This table covers mean nearest-neighbour distances for 11 crystals of space group I-42d. The numbers come from calculations. They were run in the chgnet package with CHGNet 0.3.0. The atomic mass column needs no calculation. The formula fixes it.

<table>
<tr><th>crystal</th><th>mean atomic mass (u)</th><th>mean nearest-neighbour distance (Å)</th></tr>
<tr><td>MgSiP2</td><td>28.6</td><td>2.334</td></tr>
<tr><td>ZnSiP2</td><td>38.9</td><td>2.295</td></tr>
<tr><td>AlAgTe2</td><td>97.5</td><td>2.694</td></tr>
<tr><td>AlAgS2</td><td>49.7</td><td>2.358</td></tr>
<tr><td>TlCuSe2</td><td>106.5</td><td>2.502</td></tr>
<tr><td>CdSiAs2</td><td>72.6</td><td>2.463</td></tr>
<tr><td>ZnGeAs2</td><td>72.0</td><td>2.488</td></tr>
<tr><td>AgInTe2</td><td>119.5</td><td>2.835</td></tr>
<tr><td>LiGaTe2</td><td>83.0</td><td>2.684</td></tr>
<tr><td>MgSiN2</td><td>20.1</td><td>1.850</td></tr>
<tr><td>CaGeH2O4</td><td>22.3</td><td>1.446</td></tr>
</table>

The top value of the mean nearest-neighbour distance belongs to AgInTe2: 2.835 Å. The bottom value belongs to CaGeH2O4: 1.446 Å. The mean atomic mass tends to follow the mean nearest-neighbour distance. Crystals whose mean nearest-neighbour distance is larger mostly have a mean atomic mass that is higher. MgSiP2 and ZnSiP2 break this trend. MgSiP2 has the larger mean nearest-neighbour distance of the two, 2.334 Å against 2.295 Å. Yet its mean atomic mass is lower: 28.6 u against 38.9 u.